**A table of crystals of space group P-6m2 that contain nitrogen with their elastic constant C11 and lattice parameter a**

The table below lists the elastic constant C11 and lattice parameter a of 10 crystals of space group P-6m2 that contain nitrogen, all calculated with r2SCAN in the unnamed code.

| crystal | C11 (GPa) | a (Å) |
|---|---|---|
| ZrMo3N4 | 554 | 2.913 |
| Zr2HfNbN4 | 526 | 3.116 |
| NbW2CN2 | 704 | 2.910 |
| NbMo2CN2 | 662 | 2.912 |
| HfTi2NbN4 | 561 | 3.002 |
| TiNb2N3 | 577 | 2.936 |
| Zr2TiNbN4 | 516 | 3.066 |
| VW2N3 | 681 | 2.830 |
| Ta4NbN5 | 669 | 2.939 |
| HfNbV2N4 | 574 | 2.913 |

Here the two properties run against each other: where the elastic constant C11 is higher, the lattice parameter a is usually smaller. Compare Ta4NbN5 and ZrMo3N4. Ta4NbN5 has the higher elastic constant C11, 669 GPa against 554 GPa. But its lattice parameter a, 2.939 Å, is larger than the 2.913 Å of ZrMo3N4. The elastic constant C11 ranges from 516 GPa for Zr2TiNbN4 up to 704 GPa for NbW2CN2.

Some of the crystals in this list exist only on paper. Calculations of this kind do not settle whether all of them can be made.